**Elastic constant C33 and band gap of crystals of four elements**

We report the elastic constant C33 and band gap of 13 crystals of four elements, calculated at the PBE level with VASP. The mean atomic mass is set by the formula, not by the calculations.

```
crystal      structure  mean atomic mass (u)  C33 (GPa)  band gap (eV)
Al3Ga2SbAs4        R3m                  64.2     121.71            0.0
Al2GaIn2Sb5        R3m                  96.2      84.75            0.0
Li2PbPN         P4/mmm                  53.2     131.68            0.0
Zn4CdSeS4          R3m                  58.1     123.17            0.7
Hf2Si2PI          P4mm                  95.2      37.44            0.0
Mg2CdAsCl3      P4/mmm                  48.9     104.18            0.0
Al4InAs2P3         R3m                  46.6     142.34            1.3
YSc2InN4          P4mm                  43.7     244.07            0.4
LiPtClO6          P312                  37.1      70.68            0.9
Be2Hg2SeS3        P3m1                  74.3     149.48            0.5
Zn4TeSe2S          I-4                  72.4      77.68            1.2
RbMgScN2         P-4m2                  36.5      66.77            1.3
Ba2CaMoO6         I4/m                  50.7     210.11            2.2
```

In this set, the elastic constant C33 spans 37.44 GPa (Hf2Si2PI) to 244.07 GPa (YSc2InN4). We find no clear connection between the band gap and the elastic constant C33 in this set.